For 9 crystals of space group P3m1 that contain tin, the density of states near the Fermi level and volume per atom were calculated with LDA, using CP2K. The results are gathered in the table below. The column with the mean atomic mass is not calculated. Its values follow from the formula of each crystal.

```
crystal     DOS within 0.2 eV of the Fermi level (states/eV per atom)  volume per atom (Å³)  mean atomic mass (u)
Si4SnPbC4                                                       0.175                14.119                    49
Si4Ge2SnC3                                                      0.188                14.167                    41
GeSn4C3                                                         0.159                17.719                    73
MoSnSe2S2                                                       0.270                20.199                    73
Si2GeSn                                                         0.187                23.198                    62
SiGe3Sn2                                                        0.032                24.931                    81
Sn2TeSe2S                                                       0.458                25.159                    93
Si2Ge3Sn3                                                       0.050                25.160                    79
SiGe2Sn3                                                        0.100                26.804                    88
```

Among the crystals in the table, SiGe2Sn3 has the largest volume per atom (26.804 Å³), and Si4SnPbC4 has the smallest volume per atom (14.119 Å³). If we compare the mean atomic mass with the volume per atom, we see a general tendency for a higher mean atomic mass to come with a larger volume per atom. GeSn4C3 and Si2GeSn are one example that goes against this tendency. GeSn4C3 has the higher mean atomic mass (73 u against 62 u), but its volume per atom is smaller: 17.719 Å³ against 23.198 Å³. If we take the 3 crystals that contain carbon, their mean volume per atom is 15.335 Å³. For the remaining crystals it is 24.242 Å³.